**Ionisation energy, band gap and electron affinity for films with (100) faces**

Each row is one of 7 films with (100) faces. The columns hold ionisation energy, band gap and electron affinity. The values come from optB88-vdW calculations run in SIESTA. The input structures had been relaxed with PBEsol.

```
crystal          crystal structure    film  ionisation energy (eV)  band gap (eV)  electron affinity (eV)
Ga2O3(100)                    C2/m  11.9 Å                   7.277            2.2                    5.12
GaIn2As3(100)                I-4m2   4.2 Å                   5.141            1.2                    3.91
GaIn4P5(100)                  Imm2   4.1 Å                   5.394            1.8                    3.62
BaZnSO(100)                   Cmcm   9.8 Å                   4.303            2.3                    2.05
MgZnHg3Te5(100)               Imm2   4.5 Å                   5.367            1.8                    3.54
Sr2ZrHfO6(100)                I4/m   5.7 Å                   5.206            3.9                    1.30
LaNbSi2O8(100)               I-4m2   6.9 Å                   7.325            2.5                    4.80
```

Where the electron affinity is larger, the ionisation energy is usually higher too. Compare GaIn2As3(100) with MgZnHg3Te5(100). The electron affinity of GaIn2As3(100), 3.91 eV, is larger than the 3.54 eV of MgZnHg3Te5(100). The ionisation energy of GaIn2As3(100), 5.141 eV, is lower than the 5.367 eV of MgZnHg3Te5(100). This goes against the tendency. The electron affinity ranges from 1.30 eV for Sr2ZrHfO6(100) to 5.12 eV for Ga2O3(100). The 3 crystals that contain gallium have a mean electron affinity of 4.22 eV. The others have a mean of 2.92 eV.